Below you'll find 14 point defects in crystals that contain cadmium with their gap between filled and empty levels and defect formation energy. These are calculated values. The method was r2SCAN, run in VASP.

```
crystal     crystal structure                                               defect  gap between filled and empty levels (eV)  defect formation energy (eV)
Cd4Hg2Se5S                 Cm           Cd vacancy (site 3 of 4), cell of 35 atoms                                      0.00                           3.6
CsCdCl3      cubic perovskite                         Cs vacancy, cell of 39 atoms                                      0.00                           6.1
MgCd3Se2S2               Cmm2           Cd vacancy (site 2 of 2), cell of 31 atoms                                      0.00                           4.3
Cd6TeSe3S2                 Pm                    Cd interstitial, cell of 25 atoms                                      0.00                           2.6
CdSn3Se4                 R-3m    Cd-on-Sn antisite (site 2 of 2), cell of 32 atoms                                      0.10                          -0.4
ZnCd2HgTe4               P3m1    Hg-on-Cd antisite (site 2 of 2), cell of 32 atoms                                      0.55                           0.8
Cd5Te2SeS2                R3m                     S interstitial, cell of 31 atoms                                      0.62                           0.9
Cd4TeSeS2                Amm2                   S-on-Te antisite, cell of 32 atoms                                      0.82                          -0.7
Cd4Se3S                  P3m1                     S interstitial, cell of 33 atoms                                      0.92                           1.3
Cd6SeS5                    Cm                     S interstitial, cell of 25 atoms                                      1.18                           1.5
Zn3CdSeS3                P3m1                     O interstitial, cell of 33 atoms                                      1.28                          -0.1
ZnCd3Se2S2               P3m1  S vacancy (next to 1 Cd and 3 Zn), cell of 31 atoms                                      1.41                           3.1
Cd3TeSe2               Cmc2_1                         Te vacancy, cell of 35 atoms                                      1.53                           2.9
Zn5CdTe6                   Cm           Te vacancy (site 3 of 6), cell of 23 atoms                                      1.55                           3.5
```

For the 4 crystals that contain zinc, I get a mean gap between filled and empty levels of 1.20 eV. The remaining ones give 0.52 eV. There is no clear link between defect formation energy and gap between filled and empty levels among these crystals.